## Computed outward shift of the neighbours and maximum shift of a host atom for nitrogen vacancies

Below are 6 nitrogen vacancies with their outward shift of the neighbours and maximum shift of a host atom. We computed them with PBEsol, using VASP 6.6.1.

| crystal | crystal structure | defect | mean outward shift of neighbours (Å) | max. shift of a host atom (Å) |
|---|---|---|---|---|
| Zr2Hf2N3 | R3m | N vacancy (site 3 of 3), cell of 27 atoms | 0.04 | 0.067 |
| Sc5InN6 | P-3m1 | N vacancy (site 1 of 3), cell of 47 atoms | 0.07 | 0.079 |
| ScInN2 | R-3m | N vacancy (next to 3 In and 3 Sc), cell of 31 atoms | 0.03 | 0.087 |
| Hf3Sn3N8 | R-3m | N vacancy (next to 2 Hf and 2 Sn), cell of 27 atoms | 0.02 | 0.160 |
| Cu4BN2Cl | P4/mmm | N vacancy, cell of 31 atoms | -0.25 | 0.323 |
| Al2InN3 | P3m1 | N vacancy (site 1 of 6), cell of 35 atoms | 0.00 | 0.448 |

The outward shift of the neighbours is largest for the N vacancy in Sc5InN6, with 0.07 Å, and smallest for the N vacancy in Cu4BN2Cl, with -0.25 Å. In most cases, the crystal with the larger maximum shift of a host atom has the smaller outward shift of the neighbours.

The N vacancy in Sc5InN6 is an exception. Its maximum shift of a host atom is larger than that of the N vacancy in Zr2Hf2N3 (0.079 Å against 0.067 Å), but its outward shift of the neighbours is larger (0.07 Å against 0.04 Å). The 3 crystals that contain indium have a mean outward shift of the neighbours of 0.03 Å. For the others, the mean is -0.06 Å.